For 8 point defects in crystals that contain selenium, we calculated the distance to the site's neighbours and density of states near the Fermi level with PBE+D3(BJ), using VASP. The results are collected in the table.

```
crystal     crystal structure                                                                defect  mean distance to neighbours (Å)  DOS within 0.4 eV of the Fermi level (states/eV per atom)
ZrTiSe4                  P2/m                     6.25% Bi, −1.5% biaxial strain in the (100) plane                           3.0036                                                      0.430
TaWSeS3                  P3m1                                             V-doped, cell of 24 atoms                           2.3897                                                      0.319
NbSeS                   P-6m2                                            Mo-doped, cell of 24 atoms                           2.4360                                                      0.646
NbWSe2S2                P-6m2                                                                25% As                           2.7807                                                      0.405
PtSe2               CdI2 type  Cl-doped, −1.5% biaxial strain in the (0001) plane, cell of 27 atoms                           2.5834                                                      0.301
NbInTe2Se2               P2/m                                                                 25% I                           3.0081                                                      0.448
Pt2TeSe2S                  Pm                                                              12.5% Bi                           2.7365                                                      0.274
TaSnSe4                 P-3m1                                                                25% As                           2.6051                                                      0.290
```

In this table, the distance to the site's neighbours and the density of states near the Fermi level show no clear relation. On average, the distance to the site's neighbours is 2.5857 Å for the 4 crystals that contain sulfur. For the remaining crystals it is 2.8001 Å. Of all crystals in the table, NbInTe2Se2 with 25% I has the largest distance to the site's neighbours (3.0081 Å), and V-doped TaWSeS3 has the smallest distance to the site's neighbours (2.3897 Å).